Computed formation energy and maximum atomic spin moment of selected crystals that contain potassium

This table gives formation energy and maximum atomic spin moment for 8 crystals that contain potassium. None of these values are measured. They come from PBE+U calculations carried out in VASP 6.6.1.

```
crystal,structure,formation energy (eV/atom),max. spin moment of an atom (μB)
K2CdFeF6,P4/mmm,-2.75,3.77
KFe11O17,R3m,-1.72,4.29
K2Ni2Si2O7,P-31m,-2.35,1.81
Rb2KMn3F9,P6_3/mmc,-3.01,4.66
RbKNiF5,Cmcm,-2.52,1.00
K4CaNi3F12,Cmmm,-2.92,1.85
K2In2Fe2O7,P-31m,-1.85,4.18
K2Co2P2O9,P-1,-2.25,2.96
```

- The formation energy ranges from -3.01 eV/atom for Rb2KMn3F9 to -1.72 eV/atom for KFe11O17.
- The maximum atomic spin moment and the formation energy do not appear to be related in any clear way for these crystals.
- If we separate out the 4 crystals that contain oxygen, their mean formation energy comes to -2.04 eV/atom, against -2.80 eV/atom for the rest.